**Band gap and effective hole mass: results for crystals of four elements**

This table holds band gap and effective hole mass for 13 crystals of four elements. The calculations used PBEsol+D3(BJ) as implemented in SIESTA 5.4.2.

```
crystal	structure	band gap (eV)	hole mass (mₑ)
BaCaC2O6	R-3m	4.3	2.12
Rb2LiBiCl6	P4/mmm	1.1	1.92
Si2GeSnO8	Pm	2.0	1.55
BaBiS2F	P4/nmm	0.7	0.70
AlGa3In2N6	Cm	1.1	0.40
Mg3Zn3Te5S	P3m1	1.4	0.37
Mg2Hg2SeS3	Fmm2	1.2	0.33
AlBSbP	P3m1	0.6	0.28
AlBSbP	R3m	0.7	0.26
Al4SbAs2P	Amm2	0.6	0.24
Zn4Te2SeS	P-42m	1.1	0.22
In4TeSe2S	Pm	0.4	0.14
AlIn2As2P	Imm2	0.7	0.12
```

In effective hole mass, AlIn2As2P sits at the bottom with 0.12 mₑ. BaCaC2O6 sits at the top with 2.12 mₑ. A larger band gap tends to go with a larger effective hole mass. Mg3Zn3Te5S and Rb2LiBiCl6 break the trend. With 1.4 eV, the band gap of Mg3Zn3Te5S is larger than the 1.1 eV of Rb2LiBiCl6. The effective hole mass of Mg3Zn3Te5S is smaller, though: 0.37 mₑ against 1.92 mₑ. PBEsol+D3(BJ) usually gives band gaps smaller than those measured. These calculations do not show whether all of these crystals can be made. Some exist only on paper.